The table gives maximum zone-centre phonon frequency without LO shift and shear modulus for 12 crystals of space group I4/mcm, calculated with PET-OMat-S in UPET.

```json
[
  {"crystal": "CoMo2", "max. phonon at Γ, no LO shift (cm⁻¹)": 341, "shear modulus (GPa)": 93},
  {"crystal": "Al3Mo5", "max. phonon at Γ, no LO shift (cm⁻¹)": 536, "shear modulus (GPa)": 92},
  {"crystal": "Fe5SnB2", "max. phonon at Γ, no LO shift (cm⁻¹)": 642, "shear modulus (GPa)": 74},
  {"crystal": "CuIr2", "max. phonon at Γ, no LO shift (cm⁻¹)": 435, "shear modulus (GPa)": 48},
  {"crystal": "La3In4Cl", "max. phonon at Γ, no LO shift (cm⁻¹)": 186, "shear modulus (GPa)": 32},
  {"crystal": "CrCdF4", "max. phonon at Γ, no LO shift (cm⁻¹)": 446, "shear modulus (GPa)": 32},
  {"crystal": "Mg2Ni", "max. phonon at Γ, no LO shift (cm⁻¹)": 281, "shear modulus (GPa)": 29},
  {"crystal": "In2Ni", "max. phonon at Γ, no LO shift (cm⁻¹)": 193, "shear modulus (GPa)": 21},
  {"crystal": "CuSi2", "max. phonon at Γ, no LO shift (cm⁻¹)": 304, "shear modulus (GPa)": 18},
  {"crystal": "Th2Ag", "max. phonon at Γ, no LO shift (cm⁻¹)": 151, "shear modulus (GPa)": 18},
  {"crystal": "Th2Cu", "max. phonon at Γ, no LO shift (cm⁻¹)": 132, "shear modulus (GPa)": 18},
  {"crystal": "KPb2Br5", "max. phonon at Γ, no LO shift (cm⁻¹)": 143, "shear modulus (GPa)": 7}
]
```

CoMo2 has the highest shear modulus in the table, 93 GPa. The lowest belongs to KPb2Br5, with 7 GPa. As a rule, though not in every case, the crystals with a higher shear modulus also have a higher maximum zone-centre phonon frequency without LO shift. An exception is La3In4Cl. Its shear modulus, 32 GPa, is higher than that of CuSi2, 18 GPa, but its maximum zone-centre phonon frequency without LO shift, 186 cm⁻¹, is lower than the 304 cm⁻¹ of CuSi2.